Mean nearest-neighbour distance and density of crystals of space group C2 that contain germanium

13 crystals of space group C2 that contain germanium listed. Their mean nearest-neighbour distance and density were calculated with PBE, run in CP2K. Mean atomic mass here is a formula value, not an output of the runs.

\begin{tabular}{lrrr}
\hline
crystal & mean nearest-neighbour distance (Å) & mean atomic mass (u) & density (g/cm³) \\
\hline
ScTaGePb3 & 2.943 & 153.36 & 10.7 \\
ScTaGe3Pb & 2.787 & 108.50 & 9.2 \\
HfTiSi2Ge2 & 2.649 & 71.30 & 7.3 \\
W2MoSiGe5 & 2.635 & 94.98 & 10.3 \\
NbNiSi2Ge2 & 2.632 & 58.84 & 6.4 \\
Ti2SiGe3 & 2.620 & 56.95 & 6.0 \\
TiNbSi3Ge & 2.582 & 49.61 & 5.5 \\
TiTaSi3Ge & 2.578 & 64.28 & 7.1 \\
TaSi5Ge6 & 2.446 & 63.10 & 4.6 \\
Si6GeSn4C & 2.355 & 60.67 & 4.3 \\
Ti3Ge3S2O2 & 2.170 & 45.76 & 4.8 \\
Ge2SnO6 & 1.795 & 40.00 & 4.3 \\
Ti2GeO6 & 1.789 & 29.37 & 2.8 \\
\hline
\end{tabular}

Density runs from 2.8 g/cm³ for Ti2GeO6 up to 10.7 g/cm³ for ScTaGePb3. Trend: larger mean nearest-neighbour distance, higher density. It holds for most rows, not all. Compare Ti2SiGe3 and TiTaSi3Ge. Ti2SiGe3 has the larger mean nearest-neighbour distance, 2.620 Å against 2.578 Å. But its density is lower, 6.0 g/cm³ against 7.1 g/cm³. Mean nearest-neighbour distance is almost equal for W2MoSiGe5 and NbNiSi2Ge2, at 2.635 Å and 2.632 Å. But density is 10.3 g/cm³ for W2MoSiGe5 and 6.4 g/cm³ for NbNiSi2Ge2. 3 crystals contain oxygen. Their mean density is 4.0 g/cm³. The others average 7.1 g/cm³.

These calculations do not show whether all of these crystals can be made. Some exist only on paper.